# Computed formation energy, shear modulus and elastic constant C13 for crystals of space group R-3m

Here you'll find 21 crystals of space group R-3m. For each, the formation energy, shear modulus and elastic constant C13 were calculated with PET-OMat-S in UPET 0.3.1.

\begin{tabular}{lrrr}
\hline
crystal & formation energy (eV/atom) & shear modulus (GPa) & C13 (GPa) \\
\hline
Al8Si5B & 0.26 & 10.6 & 45 \\
In2TeS & -0.33 & 12.7 & 37 \\
NiRuGe4 & -0.12 & 22.5 & 98 \\
Ge2Pb3Te5 & -0.26 & 24.0 & 35 \\
LaCeH6 & -0.54 & 25.3 & 26 \\
SrSnSe2 & -1.21 & 25.5 & 33 \\
Zn2Cu5 & -0.03 & 38.8 & 85 \\
Al2Co5Pt & -0.25 & 39.9 & 106 \\
ZrTaGe2 & -0.35 & 42.7 & 118 \\
In2Ni3 & -0.13 & 47.4 & 57 \\
Ti2Ni3S2 & -0.45 & 50.5 & 102 \\
HfCo3 & -0.22 & 52.6 & 107 \\
Hf2SiC & -0.76 & 67.7 & 107 \\
ZrMn2Ru4Mo & -0.10 & 72.0 & 142 \\
Ni2Cu2Ir & 0.04 & 88.2 & 113 \\
V3Mo2N5 & -0.70 & 97.9 & 255 \\
Al4CoNiRu2 & -0.67 & 107.7 & 105 \\
CoNiRu2 & 0.18 & 126.6 & 108 \\
Nb3Al4C6 & -0.27 & 127.5 & 112 \\
Hf3RuN4 & -1.28 & 151.6 & 176 \\
HfSi5N8 & -0.92 & 192.8 & 105 \\
\hline
\end{tabular}

There is a general tendency here: the elastic constant C13 is mostly higher where the shear modulus is higher. Compare Al4CoNiRu2 with ZrTaGe2. Although the shear modulus of Al4CoNiRu2 is higher (107.7 GPa against 42.7 GPa), its elastic constant C13 is lower, at 105 GPa against 118 GPa.

The same happens with HfSi5N8 and ZrMn2Ru4Mo: HfSi5N8 has the higher shear modulus, 192.8 GPa versus 72.0 GPa, while its elastic constant C13 is lower, 105 GPa versus 142 GPa. At 255 GPa, the elastic constant C13 of V3Mo2N5 is the highest elastic constant C13 here. The lowest elastic constant C13 is that of LaCeH6, at 26 GPa. The 3 crystals that contain nitrogen have a mean elastic constant C13 of 179 GPa, the others one of 85 GPa.